The following table gives 8 crystals that contain indium together with their formation energy and effective hole mass, as obtained from PBE calculations run in CP2K 2026.2. The mean atomic mass was not obtained from the calculations but simply worked out from each formula.

```
crystal,structure,formation energy (eV/atom),hole mass (mₑ),mean atomic mass (u)
Ga5InN6,Pm,-0.3581,0.286,45.6
In2SiGeO7,Pm,-1.7608,4.813,40.2
AlGa3In2P6,Cm,-0.3861,0.249,54.3
InBN2,R3m,0.1881,0.298,38.4
AlGaIn2N4,Pm,-0.3041,0.246,47.8
YInN2,I4_1/amd,-0.7383,0.634,57.9
ZnAlInS4,R3m,-0.7881,0.967,47.9
AlInBN3,P3m1,-0.3358,0.558,32.4
```

The formation energy is highest for InBN2 (0.1881 eV/atom) and lowest for In2SiGeO7 (−1.7608 eV/atom). Crystals with a larger effective hole mass tend to have a lower formation energy, although the trend is not strict. InBN2 and AlGa3In2P6 are an example that does not fit. Although the effective hole mass of InBN2 is larger (0.298 mₑ, versus 0.249 mₑ for AlGa3In2P6), its formation energy is higher (0.1881 eV/atom, versus −0.3861 eV/atom). The mean formation energy is −0.3096 eV/atom for the 5 crystals that contain nitrogen and −0.9783 eV/atom for all other crystals in the table.